Results for volume per atom, Debye temperature and bulk modulus of crystals of space group P-3m1

Below, 14 crystals of space group P-3m1 are listed together with their volume per atom, Debye temperature and bulk modulus, which were obtained from MACE-MPA-0 calculations in MACE 0.3.16.

\begin{tabular}{lrrr}
\hline
crystal & volume per atom (Å³) & elastic Debye temperature (K) & bulk modulus (GPa) \\
\hline
HfTaMoC3 & 11.30 & 589.4 & 330 \\
SrCd2Bi2 & 33.14 & 103.9 & 30 \\
TiAl3Ir2 & 14.99 & 340.1 & 145 \\
HfTiTaN3 & 10.68 & 463.1 & 279 \\
CoCuPd & 13.09 & 371.7 & 165 \\
LuScAl2O6 & 10.97 & 623.3 & 183 \\
Ta3Nb3P4C2 & 14.17 & 368.2 & 171 \\
Li6I3N & 20.39 & 265.5 & 27 \\
AlAu2BiO4 & 14.63 & 221.1 & 113 \\
Re2WO9 & 13.86 & 558.3 & 215 \\
Fe3Co2Pt & 12.61 & 357.0 & 212 \\
SrCd2Sb2 & 31.39 & 166.8 & 39 \\
Ce2TiO6 & 12.21 & 467.1 & 191 \\
GdLuO3 & 13.54 & 293.6 & 155 \\
\hline
\end{tabular}

Crystals with a larger volume per atom tend to have a lower bulk modulus. Against the trend, a larger volume per atom is found for Re2WO9 than for LuScAl2O6 (13.86 Å³ and 10.97 Å³), whereas the bulk modulus of Re2WO9 is higher: 215 GPa, compared with 183 GPa. For HfTaMoC3 a bulk modulus of 330 GPa was obtained, the highest in the set, and for Li6I3N one of 27 GPa, the lowest.